Mean nearest-neighbour distance and density of states near the Fermi level in films with (010) faces

Listed below are 12 films with (010) faces with their mean nearest-neighbour distance and density of states near the Fermi level, as computed with r2SCAN in VASP 6.6.1.

| crystal | crystal structure | film | mean nearest-neighbour distance (Å) | DOS within 0.2 eV of the Fermi level (states/eV per atom) |
|---|---|---|---|---|
| Ti3CN2(010) | Cmmm | 19.1 Å | 2.0963 | 0.34 |
| ZnNiS4(010) | P2_1/c | 8.6 Å | 2.1663 | 0.46 |
| HfTa2C3(010) | Immm | 9.0 Å | 2.1679 | 0.19 |
| Ta3NbC4(010) | C2/m | 4.7 Å | 2.1705 | 0.54 |
| TaNbN2(010) | Pmm2 | 13.2 Å | 2.1763 | 0.33 |
| Zr3HfNbN5(010) | Imm2 | 6.8 Å | 2.1906 | 0.34 |
| Ni2SiGe(010) | Pmc2_1 | 16.9 Å | 2.2829 | 0.41 |
| TaWSi(010) | Ima2 | 6.0 Å | 2.5036 | 0.84 |
| TiSiGe(010) | Fdd2 | 8.6 Å | 2.5286 | 0.68 |
| TiGe2(010) | Fddd | 6.4 Å | 2.6008 | 0.45 |
| TiAl2(010) | Pmmn | 3.7 Å | 2.6652 | 1.24 |
| ReW3(010) | Immm | 8.9 Å | 2.6669 | 0.87 |

ReW3(010) has the largest mean nearest-neighbour distance in the table, 2.6669 Å. The smallest value, 2.0963 Å, belongs to Ti3CN2(010). In general, the density of states near the Fermi level is higher where the mean nearest-neighbour distance is larger. Zr3HfNbN5(010) and ZnNiS4(010) are one exception. Zr3HfNbN5(010) has the larger mean nearest-neighbour distance of the two, 2.1906 Å compared with 2.1663 Å, while its density of states near the Fermi level, 0.34 states/eV per atom, is lower than that of ZnNiS4(010), 0.46 states/eV per atom.